In this section I turn to 12 crystals that contain silicon. Their band gap and effective hole mass, as listed below, come from calculations with revPBE that I carried out in GPAW 26.7.0. I did not relax the structures with the method used for the properties but beforehand, with PBEsol.

\begin{tabular}{lrr}
\hline
crystal & band gap (eV) & hole mass (mₑ) \\
\hline
Hf2TiSiO8 (I-4m2) & 3.70 & 3.830 \\
Zr2TiSiO8 (I-4m2) & 3.51 & 3.831 \\
HfSi4GeN8 (Pm) & 2.87 & 1.289 \\
Si4GeSnN8 (Pm) & 2.83 & 1.214 \\
GeSiC2 (P3m1) & 2.39 & 0.557 \\
TiSiSn2O8 (I-4m2) & 2.08 & 4.097 \\
SiSnC2 (P3m1) & 1.67 & 0.501 \\
SiSn3O8 (Immm) & 1.56 & 1.434 \\
SiSn3O8 (R-3) & 1.41 & 2.255 \\
SiPbC2 (P3m1) & 0.78 & 0.319 \\
Si5Sn3 (P-43m) & 0.57 & 0.157 \\
ZrSiC2 (P6\_3mc) & 0.49 & 0.219 \\
\hline
\end{tabular}

The largest effective hole mass in the table belongs to TiSiSn2O8 and the smallest to Si5Sn3. I find that band gap and effective hole mass tend to rise together: where the band gap is larger, the effective hole mass is usually larger as well. I note an exception in GeSiC2 and SiSn3O8 (R-3). Although GeSiC2 has a larger band gap (2.39 eV) than SiSn3O8 (R-3) (1.41 eV), its effective hole mass of 0.557 mₑ is smaller than the 2.255 mₑ found for SiSn3O8 (R-3). HfSi4GeN8 and TiSiSn2O8 also run against the tendency: the band gap is 2.87 eV for HfSi4GeN8 and 2.08 eV for TiSiSn2O8, yet the effective hole mass is 1.289 mₑ for HfSi4GeN8 and 4.097 mₑ for TiSiSn2O8, so the effective hole mass of HfSi4GeN8 is smaller. The 3 crystals that contain titanium have a mean effective hole mass of 3.919 mₑ, the others one of 0.883 mₑ.